The table below lists the calculated formation energy, effective hole mass and refractive index of 6 crystals that contain tellurium. All values were obtained with PBEsol in the unnamed plane-wave code.

```
crystal,structure,formation energy (eV/atom),hole mass (mₑ),long-wavelength refractive index
Ca2Mg4TeS5,C2/m,-1.58,0.400,2.45
Ca2Mg4Te3S3,C2/m,-1.32,0.390,2.60
TeO3,R-3c,-0.88,2.542,2.31
Ga2TeSeS,Cc,-0.52,0.431,2.67
MgBe4CdTe6,P3,-0.38,0.362,2.72
ZnBeCdTe3,Cc,-0.36,0.235,2.92
```

The refractive index and the formation energy tend to rise together: a higher refractive index usually comes with a higher formation energy. Against this trend, Ca2Mg4TeS5 has a higher refractive index than TeO3 (2.45 versus 2.31), and still the formation energy of Ca2Mg4TeS5 is lower: −1.58 eV/atom against −0.88 eV/atom. At the upper end of the formation energy column stands ZnBeCdTe3 with −0.36 eV/atom. At the lower end stands Ca2Mg4TeS5 with −1.58 eV/atom.